**Young's modulus, volume per atom and lattice parameter c for crystals of space group Pm**

For 17 crystals of space group Pm we ran r2SCAN calculations in VASP. The table shows the resulting Young's modulus, volume per atom and lattice parameter c.

| crystal | Young's modulus (GPa) | volume per atom (Å³) | c (Å) |
|---|---|---|---|
| AlGa2BP2N2 | 222.85 | 13.506 | 5.81 |
| AlIn3N4 | 180.01 | 14.182 | 5.97 |
| Al4AsP3 | 123.74 | 21.056 | 6.75 |
| SiGe | 151.25 | 21.389 | 6.77 |
| Al3GaAs2P2 | 124.10 | 21.585 | 7.88 |
| Si7Sn | 146.22 | 21.686 | 6.81 |
| GaAl3As4 | 111.82 | 22.847 | 6.93 |
| AlGaSbP | 98.23 | 24.588 | 7.14 |
| Ag6AsPSe8 | 32.25 | 24.809 | 7.37 |
| Al2Ga2Sb2AsP | 98.64 | 25.273 | 7.20 |
| AlGaSbAs | 95.40 | 25.993 | 7.25 |
| Al2In2SbAs3 | 84.98 | 27.139 | 8.49 |
| Al2GaInSb2As2 | 80.98 | 27.465 | 7.41 |
| Al3GaSb3As | 87.22 | 27.639 | 7.38 |
| Al2In2BiAs3 | 80.38 | 27.703 | 8.54 |
| AlInSbAs | 76.83 | 28.798 | 7.52 |
| Cd4Te2SeS | 40.26 | 31.065 | 7.70 |

- Crystals with a larger volume per atom tend to have a lower Young's modulus, though not in every case.
- Compare Al3GaSb3As with Ag6AsPSe8: Al3GaSb3As has a larger volume per atom (27.639 Å³ versus 24.809 Å³), and still its Young's modulus of 87.22 GPa is higher than the 32.25 GPa of Ag6AsPSe8.
- The mean Young's modulus is 90.58 GPa for the 11 crystals that contain arsenic and 139.80 GPa for all others.

Calculations of this kind do not tell us whether all of these crystals can actually be made. Some of them exist only on paper.